This memo covers 7 films that contain selenium. Their electron affinity, minimum direct gap and mean nearest-neighbour distance come from PBEsol calculations run in GPAW and are given in the table that follows.

| crystal | crystal structure | film | electron affinity (eV) | minimum direct gap (eV) | mean nearest-neighbour distance (Å) |
|---|---|---|---|---|---|
| Rb2Se3(110) | Cmc2_1 | 12.5 Å | 3.03 | 0.92 | 2.7837 |
| BaSeS3(100) | P2_1/m | 5.4 Å | 3.61 | 1.48 | 2.3915 |
| BaSeS(010) | Cc | 4.8 Å | 3.61 | 1.70 | 2.4981 |
| GaAgTeSe(010) | Cc | 8.6 Å | 4.08 | 1.29 | 2.5188 |
| Pb6SeS5(10-10) | P-3m1 | 10.9 Å | 4.13 | 0.71 | 2.7520 |
| CdHg2Te2Se(010) | – | 14 Å, Se at the surface | 4.80 | 0.41 | 2.7108 |
| HgGeSe2(100) | Pmn2_1 | 9.8 Å | 4.99 | 0.55 | 2.4427 |

The table shows an inverse tendency between minimum direct gap and electron affinity. A larger minimum direct gap mostly comes with a smaller electron affinity. A counterexample: BaSeS3(100) (minimum direct gap 1.48 eV, electron affinity 3.61 eV) and Rb2Se3(110) (minimum direct gap 0.92 eV, electron affinity 3.03 eV). The minimum direct gap of BaSeS3(100) is larger, yet its electron affinity is larger. The 3 crystals that contain sulfur have a mean minimum direct gap of 1.30 eV. The others average 0.79 eV. Of the crystals listed, BaSeS(010) has the largest minimum direct gap (1.70 eV) and CdHg2Te2Se(010) has the smallest minimum direct gap (0.41 eV).